Below are calculated values of the band gap, elastic constant C44, mean nearest-neighbour distance and shear modulus for 9 crystals of space group P4/mmm that contain oxygen. The method throughout was PBEsol, run in the unnamed code.

| crystal | band gap (eV) | C44 (GPa) | mean nearest-neighbour distance (Å) | shear modulus (GPa) |
|---|---|---|---|---|
| Ca6SiGeO2 | 0.0 | 53 | 2.5240 | 53.79 |
| Sr3MgO4 | 2.9 | 57 | 2.3019 | 61.14 |
| SrSn2PbO6 | 1.4 | 81 | 2.1978 | 90.46 |
| Ba2GaSbO6 | 0.0 | 103 | 2.1386 | 95.72 |
| Ba2ScNbO6 | 0.6 | 87 | 2.1608 | 97.08 |
| KSrNb2O6 | 0.0 | 84 | 2.1626 | 107.22 |
| MgZrAl2O6 | 1.9 | 99 | 1.9511 | 121.72 |
| CaZrAl2O6 | 1.8 | 139 | 1.9656 | 140.48 |
| SrZrAl2O6 | 1.7 | 149 | 1.9768 | 141.85 |

For elastic constant C44, the extremes are SrZrAl2O6 at 149 GPa and Ca6SiGeO2 at 53 GPa, the former being the highest and the latter the lowest in the set. Taken across the table, the crystals with the larger mean nearest-neighbour distance mostly show the lower elastic constant C44. It does not hold for SrZrAl2O6 against MgZrAl2O6: mean nearest-neighbour distance 1.9768 Å against 1.9511 Å, but elastic constant C44 149 GPa against 99 GPa, so the elastic constant C44 of SrZrAl2O6 is higher. Nearly matching mean nearest-neighbour distance values, 1.9511 Å for MgZrAl2O6 and 1.9656 Å for CaZrAl2O6, sit alongside a clear difference in elastic constant C44, 99 GPa against 139 GPa.